## Calculated mean nearest-neighbour distance, shear modulus, transverse speed of sound and Poisson's ratio across crystals of three elements

The table below lists mean nearest-neighbour distance, shear modulus, transverse speed of sound and Poisson's ratio for 9 crystals of three elements, all calculated with r2SCAN in the unnamed code.

| crystal | mean nearest-neighbour distance (Å) | shear modulus (GPa) | transverse speed of sound (km/s) | Poisson's ratio |
|---|---|---|---|---|
| Si10GeC (Cm) | 2.208 | 73 | 5.2 | 0.2091 |
| Ga2InN3 (P6_3mc) | 1.971 | 85 | 3.6 | 0.2865 |
| ZrHf3O8 (P2/m) | 2.088 | 106 | 3.6 | 0.2951 |
| Al5GaAs6 (P31m) | 2.455 | 44 | 3.3 | 0.2546 |
| Al4GaIr5 (P4/mmm) | 2.596 | 106 | 2.7 | 0.3149 |
| CoPtSi (half-Heusler) | 2.366 | 84 | 2.7 | 0.3316 |
| KCdF3 (cubic perovskite) | 2.374 | 24 | 2.4 | 0.3364 |
| LuYCu2 (Heusler) | 2.957 | 39 | 2.2 | 0.2879 |
| GeSn2Se4 (C2/m) | 2.762 | 18 | 1.8 | 0.3278 |

Of all entries, LuYCu2 has the largest mean nearest-neighbour distance, at 2.957 Å, and Ga2InN3 the smallest, at 1.971 Å. If you compare crystals two at a time, the one with the higher transverse speed of sound mostly has the smaller mean nearest-neighbour distance. Look at Si10GeC and Ga2InN3 to see that the rule is not strict: Si10GeC has a higher transverse speed of sound (5.2 km/s against 3.6 km/s), but a larger mean nearest-neighbour distance (2.208 Å against 1.971 Å).